Results for crystals that contain indium: band gap, mean nearest-neighbour distance and density

We start with 11 crystals that contain indium. Their band gap, mean nearest-neighbour distance and density were calculated with r2SCAN in the unnamed code, and the table shows the results.

| crystal | band gap (eV) | mean nearest-neighbour distance (Å) | density (g/cm³) |
|---|---|---|---|
| Ti3InN (Pm-3m) | 0.00 | 2.26 | 6.2 |
| In3Au (Pm-3n) | 0.00 | 2.96 | 9.5 |
| InMo (CsCl type) | 0.00 | 2.85 | 9.8 |
| In3AsP2 (P4mm) | 0.00 | 2.60 | 6.0 |
| In5Ag2 (C2/m) | 0.00 | 3.08 | 8.2 |
| In3Co4Au (P-6m2) | 0.00 | 2.58 | 9.4 |
| In2CuAgS4 (I-4) | 0.44 | 2.39 | 4.8 |
| Al3InAs3P (Cm) | 1.77 | 2.43 | 4.0 |
| Sc2GaInN4 (P2_1/m) | 1.80 | 2.20 | 6.1 |
| Sc3AlIn2N6 (P31m) | 2.04 | 2.02 | 4.7 |
| InBiO3 (R3c) | 3.54 | 2.15 | 8.5 |

The mean nearest-neighbour distance is largest for In5Ag2 (3.08 Å) and smallest for Sc3AlIn2N6 (2.02 Å). As a rule, though not without exceptions, the crystals whose band gap is larger have a smaller mean nearest-neighbour distance. One exception is worth pointing out: Al3InAs3P has a larger band gap than Ti3InN (1.77 eV against 0.00 eV), but its mean nearest-neighbour distance is larger, 2.43 Å compared with 2.26 Å.